Crystals of space group Cmmm that contain aluminium, computed bulk modulus, volume per atom and density

Calculated bulk modulus, volume per atom and density for 11 crystals of space group Cmmm that contain aluminium follow. Method: PET-OMat-S, program: UPET. Unlike the other columns, mean atomic mass is fixed by the formula.

```
crystal,bulk modulus (GPa),volume per atom (Å³),mean atomic mass (u),density (g/cm³)
AlMo2B2,249.2,11.1,48.1,7.20
TiAlW4,215.6,16.0,135.0,14.01
NbAl2Ru3,212.5,14.5,75.0,8.62
AlFeCo2,183.5,11.6,50.2,7.18
AlInFe4B4,181.9,9.8,40.8,6.92
Al4NiPt2Ru,181.6,13.7,82.2,9.97
NbAlSe2O2,133.8,15.9,51.6,5.39
TaAl2,132.2,16.2,78.3,8.01
Al3Fe4Ni,127.5,11.6,45.4,6.49
CaLaAl8,62.0,21.3,39.5,3.08
Al3Sn,59.0,19.8,49.9,4.18
```

Of all entries, AlMo2B2 shows the highest bulk modulus (249.2 GPa) and Al3Sn the lowest (59.0 GPa). Density and bulk modulus tend to rise together: where density is higher, bulk modulus is usually higher. The tendency does not hold for Al4NiPt2Ru and AlMo2B2. Despite a higher density (9.97 g/cm³ against 7.20 g/cm³), Al4NiPt2Ru has a lower bulk modulus, 181.6 GPa against 249.2 GPa.